This table collects calculated defect formation energy, density of states near the Fermi level and outward shift of the neighbours for 10 point defects in crystals that contain hafnium, obtained with r2SCAN in the unnamed plane-wave code.

| crystal | crystal structure | defect | defect formation energy (eV) | DOS within 0.4 eV of the Fermi level (states/eV per atom) | mean outward shift of neighbours (Å) |
|---|---|---|---|---|---|
| Hf5NbC6 | P-3m1 | Hf vacancy (site 3 of 3), cell of 47 atoms | 8.401 | 0.195 | 0.084 |
| Mg3HfNi8 | R3m | Ni vacancy (site 2 of 4), cell of 35 atoms | 1.577 | 0.852 | −0.009 |
| Hf2TaNbC4 | C2/m | Hf vacancy (site 3 of 3), cell of 31 atoms | 6.470 | 0.209 | 0.065 |
| HfPd3 | P6_3/mmc | Pd-on-Hf antisite (site 2 of 2), cell of 32 atoms | 4.503 | 0.265 | 0.001 |
| Zr3HfNb2N6 | P-6m2 | Zr-on-Hf antisite, cell of 48 atoms | −0.001 | 0.342 | 0.019 |
| HfTi3Si8 | C222 | Ti vacancy (site 2 of 2), cell of 35 atoms | 4.129 | 0.371 | −0.031 |
| HfTiIr2Si4 | Pm | Si vacancy (site 3 of 4), cell of 31 atoms | −0.773 | 0.476 | −0.111 |
| HfMoN2 | P-6m2 | N vacancy, cell of 35 atoms | 0.837 | 0.417 | −0.011 |
| HfTi7Si8 | Pm | Si vacancy (site 8 of 8), cell of 31 atoms | 2.686 | 0.492 | −0.021 |
| HfTi3CN3 | R3m | Hf vacancy, cell of 31 atoms | 4.677 | 0.312 | 0.070 |

- Of all entries, the Hf vacancy in Hf5NbC6 has the highest defect formation energy, 8.401 eV, and the Si vacancy in HfTiIr2Si4 the lowest, −0.773 eV.
- As a tendency, density of states near the Fermi level and defect formation energy move in opposite directions across these crystals.
- Against this tendency, the Si vacancy in HfTi7Si8 combines a higher density of states near the Fermi level than the Zr-on-Hf antisite in Zr3HfNb2N6 (0.492 states/eV per atom against 0.342 states/eV per atom) with a defect formation energy that is higher (2.686 eV against −0.001 eV).

Defect energies are for neutral defects, with atoms exchanged with the pure elements.